Listed here are the volume per atom and density of 7 crystals that contain sulfur, as obtained from PBEsol calculations run in VASP. The mean atomic mass in the table is not a result of the calculations. It follows directly from the formula.

| crystal | volume per atom (Å³) | mean atomic mass (u) | density (g/cm³) |
|---|---|---|---|
| Y2S3 (Pbcn) | 23.630 | 55 | 3.85 |
| Ge4Te2SeS (C2/m) | 22.873 | 82 | 5.96 |
| Zn3PbS4 (R3m) | 22.120 | 66 | 4.99 |
| Zn6Cd2TeSeS6 (Pm) | 22.023 | 64 | 4.79 |
| Ge3SeS2 (P-3m1) | 19.811 | 60 | 5.04 |
| Cu2AgAsS4 (I-4) | 19.081 | 55 | 4.77 |
| VS2 (Pa-3) | 15.844 | 38 | 4.02 |

Crystals with a higher density mostly have a higher mean atomic mass as well. One exception is Ge3SeS2. Its density is higher than that of Zn3PbS4 (5.04 g/cm³ against 4.99 g/cm³), and still its mean atomic mass, at 60 u, is lower than that of Zn3PbS4, at 66 u. Averaged over the 3 crystals that contain selenium, the density is 5.26 g/cm³. The remaining crystals give a mean of 4.41 g/cm³. The density ranges from 3.85 g/cm³ for Y2S3 to 5.96 g/cm³ for Ge4Te2SeS.